## Density of states near the Fermi level and maximum shift of a host atom of point defects in crystals that contain molybdenum

The density of states near the Fermi level and maximum shift of a host atom given here for 10 point defects in crystals that contain molybdenum are calculated values, obtained with PBEsol in the unnamed code.

```
crystal    crystal structure                                                                  defect  DOS within 0.4 eV of the Fermi level (states/eV per atom)  max. shift of a host atom (Å)
MoB4                    Immm                                             B vacancy, cell of 39 atoms                                                      0.186                          0.295
Ti2WMoH2                  Cm                                        B interstitial, cell of 25 atoms                                                      0.534                          1.346
HfMoCN                  P3m1                                            Hf vacancy, cell of 35 atoms                                                      0.327                          0.097
V3Mo5                  Im-3m                     Mo vacancy (next to 2 Mo and 6 V), cell of 31 atoms                                                      0.790                          0.063
TaMo                    Cmmm                                            Ta vacancy, cell of 31 atoms                                                      0.751                          0.092
RuMo                 WC type  Ru vacancy, +1.2% biaxial strain in the (0001) plane, cell of 35 atoms                                                      0.987                          0.058
ReMoTe2S2               Imm2                                       Re interstitial, cell of 25 atoms                                                      0.388                          0.854
MoSiGe                  I4mm                                            Ge vacancy, cell of 26 atoms                                                      0.395                          0.184
WMo2C3                 P-6m2                                        N interstitial, cell of 25 atoms                                                      0.187                          0.620
Fe2MoB4                 Immm                               B vacancy (9-fold site), cell of 34 atoms                                                      0.564                          0.089
```

A larger maximum shift of a host atom is in general accompanied by a lower density of states near the Fermi level. The tendency is not followed by the B interstitial in Ti2WMoH2 and the B vacancy in MoB4. Although the maximum shift of a host atom of the B interstitial in Ti2WMoH2 is larger (1.346 Å against 0.295 Å), its density of states near the Fermi level is higher than that of the B vacancy in MoB4 (0.534 states/eV per atom against 0.186 states/eV per atom). The maximum shift of a host atom ranges from 0.058 Å for the Ru vacancy in RuMo to 1.346 Å for the B interstitial in Ti2WMoH2.